**Computed values for selenium-doped crystals that contain tellurium: gap between filled and empty levels, change in volume per atom, distance to the site's neighbours and substitution energy**

This table gives 10 selenium-doped crystals that contain tellurium and their gap between filled and empty levels, change in volume per atom, distance to the site's neighbours and substitution energy. All values come from PBE+D3(BJ) calculations run in VASP.

\begin{tabular}{lrrrrrr}
\hline
crystal & crystal structure & defect & gap between filled and empty levels (eV) & change in volume (\%) & mean distance to neighbours (Å) & substitution energy (eV) \\
\hline
Bi4Te3S3 & R3m & Se-doped, cell of 30 atoms & 0.310 & 0.62 & 3.0458 & 0.2 \\
BiSbTe2S & R3m & Se-doped, cell of 35 atoms & 0.175 & 0.54 & 3.0052 & 0.2 \\
BiSb3Te4S2 & R3m & Se-doped, cell of 30 atoms & 0.384 & 0.66 & 2.9032 & 0.1 \\
Hg3TeS2 & C2 & Se-doped, cell of 24 atoms & 0.632 & 0.70 & 2.5478 & 0.1 \\
Sb2Te2S & P3m1 & Se-doped, cell of 45 atoms & 0.000 & 0.56 & 2.8438 & 0.0 \\
Te & P3\_121 & Se-doped, cell of 27 atoms & 0.041 & -1.26 & 2.6877 & 0.0 \\
BiSb2Te3 & P3m1 & Se-doped, cell of 36 atoms & 0.170 & -0.79 & 2.8432 & -0.1 \\
BiSb3Te5S & R3m & Se-doped, cell of 40 atoms & 0.297 & -0.64 & 2.8308 & -0.2 \\
Bi2Sb4Te9 & P-1 & Se-doped, cell of 30 atoms & 0.050 & -0.88 & 2.8666 & -0.2 \\
ZrSiTe & P4/nmm & Se-doped, cell of 48 atoms & 0.030 & -0.81 & 2.7566 & -0.8 \\
\hline
\end{tabular}

- The gap between filled and empty levels ranges from 0.000 eV for Se-doped Sb2Te2S to 0.632 eV for Se-doped Hg3TeS2.
- The change in volume per atom and the gap between filled and empty levels tend to rise together. A larger change in volume per atom usually goes with a larger gap between filled and empty levels.
- Se-doped Sb2Te2S goes against this tendency when set beside Se-doped BiSb2Te3. Its change in volume per atom is larger (0.56 % against -0.79 %). Its gap between filled and empty levels is smaller (0.000 eV against 0.170 eV).

The defects are neutral. Their energies are for atoms exchanged with the pure elements.